**Calculated Debye temperature and Poisson's ratio of crystals that contain silicon**

Using VASP at the PBE level, we obtain the Debye temperature and Poisson's ratio for 9 crystals that contain silicon. The table below summarizes them.

```
crystal	structure	elastic Debye temperature (K)	Poisson's ratio
SiGe2C3	Cm	758.71	0.1791
VNi2Si	Pmm2	425.22	0.3670
Pd2Si	I4/mmm	293.66	0.3824
Mg6SiGe2	Immm	473.17	0.1697
Si7Ge	P-43m	570.13	0.2114
Si3P4	P6_3	459.31	0.2998
MgSiAs2	Pna2_1	324.49	0.2943
SiGe	P-6m2	431.68	0.2190
TaSi	I4_1md	274.36	0.3777
```

The table shows a general tendency for the Debye temperature to drop as the Poisson's ratio grows. Compare SiGe2C3 with Mg6SiGe2. The Poisson's ratio of SiGe2C3 is higher (0.1791 against 0.1697), while its Debye temperature is higher (758.71 K against 473.17 K). For the Poisson's ratio, Pd2Si marks the upper end of the table at 0.3824, and Mg6SiGe2 marks the lower end at 0.1697.